I calculated the change in volume per atom, maximum gap near the Fermi level and distance to the site's neighbours for 7 point defects in crystals that contain sulfur with PBE, using the unnamed plane-wave code, and list the results below.

| crystal | crystal structure | defect | change in volume (%) | max. gap near the Fermi level (eV) | mean distance to neighbours (Å) |
|---|---|---|---|---|---|
| ZnS | P6_3mc | As-doped, cell of 36 atoms | 0.8 | 1.571 | 2.416 |
| MgCdS2 | P3m1 | P-doped, cell of 36 atoms | 0.2 | 1.508 | 2.528 |
| Ga2TeS2 | I4_1md | 25% As | −1.1 | 1.165 | 2.467 |
| Na2AgBi3S6 | C2/m | Sb-doped, cell of 24 atoms | −0.7 | 0.896 | 2.792 |
| CdS | P6_3mc | 12.5% B | −2.4 | 0.714 | 2.470 |
| KIn2AgS4 | I-4 | 6.25% Cl | 0.9 | 0.649 | 2.817 |
| SnPbTeS | R3m | 14.3% Cl | 0.5 | 0.398 | 3.272 |

The maximum gap near the Fermi level is largest for As-doped ZnS and smallest for SnPbTeS with 14.3% Cl. Crystals with a larger maximum gap near the Fermi level mostly have a smaller distance to the site's neighbours. The tendency does not hold for P-doped MgCdS2 and Ga2TeS2 with 25% As. Although P-doped MgCdS2 has the larger maximum gap near the Fermi level, 1.508 eV compared with 1.165 eV, its distance to the site's neighbours of 2.528 Å is larger than the 2.467 Å of Ga2TeS2 with 25% As.